### Results for crystals that contain arsenic: Poisson's ratio, Debye temperature, formation energy and elastic constant C44

Listed below are 10 crystals that contain arsenic together with their Poisson's ratio, Debye temperature, formation energy and elastic constant C44, as calculated with MACE-MPA-0 using MACE.

```
crystal              Poisson's ratio  elastic Debye temperature (K)  formation energy (eV/atom)  C44 (GPa)
In5Sb2As3 (I-4m2)             0.3239                         194.57                      -0.183       27.0
Ge3As4 (P31c)                 0.3358                         196.99                       0.107       13.0
In4SbAs3 (P-43m)              0.3267                         197.64                      -0.200       27.4
In3SbAsP (P3m1)               0.3306                         203.78                      -0.165       16.0
In2AsP (R-3m)                 0.3116                         260.71                      -0.017       37.0
Ga3CuAs2Se2 (P-4m2)           0.2942                         273.35                      -0.414       38.6
InBAsN (P3m1)                 0.3398                         286.90                      -0.036       16.3
Al2Ga6As7N (P3m1)             0.3307                         288.63                      -0.318       28.4
YSc2Al2As5 (R3m)              0.3010                         331.37                      -0.839       32.1
HgAs2O6 (P-31m)               0.3636                         350.34                      -1.184       17.0
```

Of all entries, Ga3CuAs2Se2 shows the highest elastic constant C44 and Ge3As4 the lowest, with values of 38.6 GPa and 13.0 GPa. A crystal with a higher Poisson's ratio usually has a lower elastic constant C44, with some exceptions. Al2Ga6As7N and In5Sb2As3 run against this tendency. Al2Ga6As7N has the higher Poisson's ratio of the two (0.3307 and 0.3239), while its elastic constant C44 is higher (28.4 GPa and 27.0 GPa). In3SbAsP and Al2Ga6As7N differ little in Poisson's ratio (0.3306 and 0.3307) but markedly in elastic constant C44 (16.0 GPa and 28.4 GPa).

Calculations such as these cannot establish that every crystal here can be made, and some of the crystals exist only on paper.